## Computed minimum direct gaps of crystals of four elements

For 13 crystals of four elements I calculated the minimum direct gaps with HSE03, running the calculations in VASP 6.6.1. The results are in the table that follows. All structures come from an earlier relaxation with r2SCAN. The mean atomic mass is not a result of the calculations. It follows from the formula. Whether all of these crystals can be made is not something these calculations reveal, and some exist only on paper.

| crystal | mean atomic mass (u) | minimum direct gap (eV) |
|---|---|---|
| CuCSN (P6_3mc) | 30.4 | 3.42 |
| SiGeSnN4 (P2_1/m) | 39.4 | 3.02 |
| Al6As4PN (Pm) | 42.2 | 0.47 |
| K2CuSbCl6 (Fm-3m) | 47.6 | 2.73 |
| NaLiTa2O6 (Cmmm) | 48.8 | 3.97 |
| Hf2SiGeO8 (Imm2) | 48.8 | 4.02 |
| LuMg2TaO6 (P4/mmm) | 50.1 | 1.59 |
| AlCuSeS (Pmm2) | 50.4 | 2.04 |
| AlGaIn3P5 (R3m) | 59.6 | 1.46 |
| MgScSe2I (I-4m2) | 70.8 | 2.55 |
| Cd5TeSe2S2 (I-4m2) | 91.2 | 1.17 |
| GaIn2SbAs2 (Imm2) | 95.2 | 0.34 |
| MgHg4Te4Se (I-4) | 141.6 | 0.34 |

A higher mean atomic mass usually goes with a smaller minimum direct gap here. Compare MgScSe2I with Al6As4PN. Although MgScSe2I has the higher mean atomic mass, 70.8 u against 42.2 u, its minimum direct gap of 2.55 eV is larger than that of Al6As4PN, 0.47 eV. Of the crystals in the table, 3 contain oxygen. Their mean minimum direct gap is 3.19 eV, while the others average 1.75 eV.